For 9 films that contain scandium, the table reports mean nearest-neighbour distance and surface energy as obtained from calculations with PET-OMAD-S. These calculations were carried out in UPET 0.3.1.

```
crystal           crystal structure    film  mean nearest-neighbour distance (Å)  surface energy (J/m²)
Sc4InN5(100)                   C2/m   4.6 Å                                2.008                   3.26
ScAlN2(110)                  P4/mmm  19.3 Å                                2.102                   1.14
ScN(001)                  rock salt   4.5 Å                                2.115                   1.33
YSc2In2N5(010)                 Immm   7.0 Å                                2.269                   0.99
ScC(001)                  rock salt  18.5 Å                                2.305                   1.38
Ba2ScTaS6(11-20)                R-3   7.1 Å                                2.478                   0.46
ScHf3(0001)                P6_3/mmc  10.1 Å                                2.976                   1.54
YSc2(11-20)                    R-3m   6.7 Å                                3.127                   1.14
YSc(11-20)                  WC type   3.4 Å                                3.262                   1.18
```

The surface energy varies without a clear dependence on the mean nearest-neighbour distance. Across the table, the surface energy is highest for Sc4InN5(100) and lowest for Ba2ScTaS6(11-20). The two values are 3.26 J/m² and 0.46 J/m².